The data set covers 15 crystals of space group Imm2. For each of them the table gives the volume per atom and density, calculated with MACE-MPA-0 in MACE.

| crystal | volume per atom (Å³) | density (g/cm³) |
|---|---|---|
| Si3Ge2O10 | 23.084 | 1.87 |
| CdPb2TeSe2 | 29.830 | 7.54 |
| Zn2BeTeS2 | 20.985 | 4.37 |
| CaAl2Ga2 | 20.334 | 3.81 |
| TiTaN2 | 10.344 | 10.31 |
| In3SbP2 | 29.258 | 5.00 |
| Zn6CuO7 | 12.384 | 5.44 |
| NbPtSe2S2 | 21.723 | 6.50 |
| HfTa2NbO8 | 12.283 | 8.58 |
| Sn2Pb4P2O13 | 12.940 | 8.17 |
| Hf2Ti2MoN5 | 10.678 | 9.62 |
| HfTiNbO6 | 10.400 | 7.37 |
| ScTa2VO8 | 11.894 | 6.82 |
| Co3Tc | 11.669 | 9.77 |
| Mg2Zn2CdTe5 | 33.011 | 4.68 |

The volume per atom and the density tend to run against each other: where the volume per atom is larger, the density is mostly lower. This does not hold for CdPb2TeSe2 and CaAl2Ga2: CdPb2TeSe2 has the larger volume per atom of the two, 29.830 Å³ against 20.334 Å³, and still the higher density, 7.54 g/cm³ against 3.81 g/cm³. Compared with CaAl2Ga2, CdPb2TeSe2 is denser although its volume per atom is larger. Density equals the mean atomic mass divided by the volume per atom, and the mean atomic mass of CdPb2TeSe2 is 135 u, against 47 u for CaAl2Ga2. That explains it. For the 3 crystals that contain titanium, the density averages 9.10 g/cm³, against 6.05 g/cm³ for the remaining ones. The density is highest for TiTaN2, at 10.31 g/cm³, and lowest for Si3Ge2O10, at 1.87 g/cm³.